# Calculated density of states near the Fermi level and Fermi velocity of crystals of the CsCl type

This brief records the density of states near the Fermi level and Fermi velocity calculated for 11 crystals of the CsCl type. All values came from MS2 calculations run in GPAW 26.7.0. Before these calculations, the structures were relaxed with r2SCAN.

```
crystal  DOS within 0.2 eV of the Fermi level (states/eV per atom)  mean Fermi velocity (×10⁵ m/s)
VRu                                                            1.6                            3.23
IrPb                                                           1.3                            3.64
LaMg                                                           1.0                            3.53
NbRu                                                           1.5                            3.26
LaZn                                                           1.0                            4.12
CdAg                                                           0.3                           15.41
LaHg                                                           1.4                            3.20
AlRu                                                           0.8                            5.57
TaRu                                                           1.5                            3.11
ZnAg                                                           0.2                           14.08
LaAg                                                           1.0                            4.66
```

The Fermi velocity mostly fell as the density of states near the Fermi level rose across the table. An exception appeared between VRu and TaRu. The density of states near the Fermi level was 1.6 states/eV per atom for VRu and 1.5 states/eV per atom for TaRu, but the Fermi velocity was 3.23 ×10⁵ m/s and 3.11 ×10⁵ m/s, so the Fermi velocity of VRu was higher.